**Calculated Fermi velocity and density for crystals that contain copper**

For this table I ran SIESTA with vdW-DF-cx on 14 crystals that contain copper and took their Fermi velocity and density from the output.

```json
[
  {"crystal": "InCuAgRh (Pmmm)", "mean Fermi velocity (×10⁵ m/s)": 6.86, "density (g/cm³)": 10.4},
  {"crystal": "InCuAgIr (Pmmm)", "mean Fermi velocity (×10⁵ m/s)": 6.79, "density (g/cm³)": 12.7},
  {"crystal": "CuO (P4_2/mmc)", "mean Fermi velocity (×10⁵ m/s)": 3.08, "density (g/cm³)": 6.1},
  {"crystal": "Cu2SnSb (P-6m2)", "mean Fermi velocity (×10⁵ m/s)": 8.39, "density (g/cm³)": 7.9},
  {"crystal": "InCu2Sb (P-6m2)", "mean Fermi velocity (×10⁵ m/s)": 10.02, "density (g/cm³)": 8.0},
  {"crystal": "Cu2AgSn (P3m1)", "mean Fermi velocity (×10⁵ m/s)": 10.11, "density (g/cm³)": 8.8},
  {"crystal": "CoCu2 (I4/mmm)", "mean Fermi velocity (×10⁵ m/s)": 3.50, "density (g/cm³)": 9.2},
  {"crystal": "CuSnO2 (P4mm)", "mean Fermi velocity (×10⁵ m/s)": 3.32, "density (g/cm³)": 6.2},
  {"crystal": "TiCu (WC type)", "mean Fermi velocity (×10⁵ m/s)": 2.96, "density (g/cm³)": 6.7},
  {"crystal": "InCuAgRu (Pmmm)", "mean Fermi velocity (×10⁵ m/s)": 3.25, "density (g/cm³)": 10.3},
  {"crystal": "TiCu (P4/nmm)", "mean Fermi velocity (×10⁵ m/s)": 3.96, "density (g/cm³)": 6.7},
  {"crystal": "AlCu (NiAs type)", "mean Fermi velocity (×10⁵ m/s)": 7.88, "density (g/cm³)": 5.6},
  {"crystal": "LiCu (R-3m)", "mean Fermi velocity (×10⁵ m/s)": 9.09, "density (g/cm³)": 4.7},
  {"crystal": "Cu2AgAu (P3m1)", "mean Fermi velocity (×10⁵ m/s)": 11.13, "density (g/cm³)": 12.2}
]
```

The density ranges from 4.7 g/cm³ for LiCu up to 12.7 g/cm³ for InCuAgIr. I looked for a trend between Fermi velocity and density, but the values look scattered.